Overview of the calculated lattice parameter a and density of crystals of space group I4mm that contain oxygen

Calculations with PBE in CP2K were carried out for 14 crystals of space group I4mm that contain oxygen. The resulting lattice parameter a and density are summarized in the table.

```
crystal	a (Å)	density (g/cm³)
TiPbTeO2	3.7071	7.52
WSiO5	4.9374	4.65
CaTi2PbO6	5.4058	5.44
TiWO5	5.1538	4.21
SrTi2PbO6	5.5556	6.29
CaZrCuO4	3.7959	5.11
ZrWO5	5.3255	4.28
Sr3HfVO7	4.0243	6.00
HfWO5	5.2954	5.49
AlBiTeO2	3.7942	6.64
NbWO5	5.2759	4.55
NbAlPb2O6	5.6013	8.42
HfMoO5	5.2942	4.39
KLaRuO4	3.9180	5.85
```

The highest density in the table is found for NbAlPb2O6 (8.42 g/cm³), and the lowest density for TiWO5 (4.21 g/cm³). For the crystals considered here, density and lattice parameter a vary largely independently of each other. Along the series TiWO5 4.21 g/cm³, ZrWO5 4.28 g/cm³, HfWO5 5.49 g/cm³, in which one element is replaced by the next member of its group, the density rises at each step.